Crystals that contain copper: mean nearest-neighbour distance, density and maximum zone-centre phonon frequency without LO shift

The table lists the mean nearest-neighbour distance, density and maximum zone-centre phonon frequency without LO shift of 10 crystals that contain copper, calculated with PET-MAD-S 1.6+D3(BJ) in UPET.

\begin{tabular}{lrrrr}
\hline
crystal & structure & mean nearest-neighbour distance (Å) & density (g/cm³) & max. phonon at Γ, no LO shift (cm⁻¹) \\
\hline
CuI & P4/nmm & 2.64 & 6.111 & 162.3 \\
Cu2WSe2S2 & Cmm2 & 2.28 & 5.581 & 438.6 \\
CuBr & P4/nmm & 2.49 & 5.568 & 171.2 \\
CuAgF4 & P2\_1/c & 1.86 & 5.473 & 608.5 \\
AlCuTe2 & P3m1 & 2.56 & 5.302 & 380.5 \\
ZnCu2SiSeS3 & Cm & 2.22 & 4.481 & 477.2 \\
GaCuBr2Cl2 & Cm & 2.40 & 4.464 & 277.3 \\
CuCl & P4/nmm & 2.37 & 4.420 & 257.6 \\
CuCl & wurtzite & 2.29 & 4.377 & 280.1 \\
CsNa2CuTe2 & P4mm & 2.88 & 3.875 & 224.3 \\
\hline
\end{tabular}

Crystals with a larger mean nearest-neighbour distance tend to have a lower maximum zone-centre phonon frequency without LO shift. AlCuTe2 runs against this trend: its mean nearest-neighbour distance is larger than that of CuCl (P4/nmm) (2.56 Å against 2.37 Å), yet its maximum zone-centre phonon frequency without LO shift, at 380.5 cm⁻¹, is higher than the 257.6 cm⁻¹ of CuCl (P4/nmm). In this set, the maximum zone-centre phonon frequency without LO shift is highest for CuAgF4 (608.5 cm⁻¹) and lowest for CuI (162.3 cm⁻¹). The series CuCl (P4/nmm) 257.6 cm⁻¹, CuBr 171.2 cm⁻¹, CuI 162.3 cm⁻¹ shows the maximum zone-centre phonon frequency without LO shift going down at each step down the group.